### Data set of crystals of space group C2/m with bulk modulus and Poisson's ratio

With EAM in LAMMPS, the bulk modulus and Poisson's ratio were calculated for 13 crystals of space group C2/m. The table collects the results. The column for mean atomic mass comes straight from the formula of each crystal, not from the calculations.

```
crystal,bulk modulus (GPa),Poisson's ratio,mean atomic mass (u)
W3Mo4,294,0.2982,133.62
W2Mo5,293,0.3026,121.06
Fe6Co,175,0.3072,56.29
Al5Ni,99,0.3133,32.27
Ag3W5,243,0.3399,155.35
Co3Pd,175,0.3545,70.80
FeCo4,166,0.3569,58.32
Al2Cu2Pt,122,0.3581,75.23
Fe3Pd,143,0.3592,68.49
FeCo6Pt7,233,0.3726,126.79
Fe4Co2NiPt,157,0.3790,74.38
CoCu2Ag,125,0.3905,73.47
AgAuPt2,207,0.3959,173.75
```

Across the table, a higher bulk modulus is mostly found in crystals whose mean atomic mass is higher. Against this tendency, Al2Cu2Pt has a higher mean atomic mass than Fe6Co (75.23 u against 56.29 u) but a lower bulk modulus (122 GPa against 175 GPa).